Films with (010) faces, electron affinity and band gap

Values for electron affinity and band gap of 14 films with (010) faces come from r2SCAN calculations run in VASP. Relaxation was done separately, with PBEsol.

| crystal | crystal structure | film | electron affinity (eV) | band gap (eV) |
|---|---|---|---|---|
| Ta2O5(010) | Cmmm | 13.0 Å | 4.5 | 1.3 |
| MgCd3S4(010) | P2_1/m | 7.6 Å | 4.4 | 0.9 |
| Al2GaSb3(010) | Imm2 | 13.0 Å | 4.1 | 0.8 |
| AlGa2Sb3(010) | Imm2 | 19.5 Å | 4.1 | 0.7 |
| Al3GaS6(010) | Cm | 5.4 Å | 4.0 | 2.2 |
| Pb3TeSe2(010) | P2_1/m | 6.6 Å | 4.0 | 0.7 |
| Cd3Se2S(010) | Imm2 | 6.4 Å | 3.9 | 2.0 |
| AlBAsN(010) | Cm | 6.6 Å | 3.9 | 1.3 |
| MgZn3O4(010) | Cm | 6.5 Å | 3.8 | 2.3 |
| GeSnTe2(010) | Cm | 4.3 Å | 3.8 | 0.6 |
| GeSnN2(010) | Ima2 | 11.5 Å | 3.8 | 0.8 |
| Mg3NiC4(010) | Immm | 4.3 Å | 3.3 | 0.7 |
| InBr(010) | Cmcm | 12.1 Å | 3.1 | 1.3 |
| Rb4PdPtC4(010) | C2/m | 10.7 Å | 0.9 | 1.2 |

The electron affinity says little about the band gap here. Ta2O5(010) tops the table in electron affinity with 4.5 eV, while Rb4PdPtC4(010) sits at the bottom with 0.9 eV.